### Computed values for crystals of space group Pa-3: band gap and elastic constant C12

The table lists the band gap and elastic constant C12 of 7 crystals of space group Pa-3. All values were calculated with PBEsol in Quantum ESPRESSO.

```
crystal  band gap (eV)  C12 (GPa)
ZnSe2            0.678         56
RuS2             0.489         72
PtAs2            0.220         72
RuSe2            0.158         68
PtSb2            0.000         65
RuTe2            0.000         60
PdAs2            0.000         72
```

For RuS2 0.489 eV, RuSe2 0.158 eV, RuTe2 0.000 eV, a single element moves down its group. Each step lowers the band gap. A clear link between band gap and elastic constant C12 is not seen here.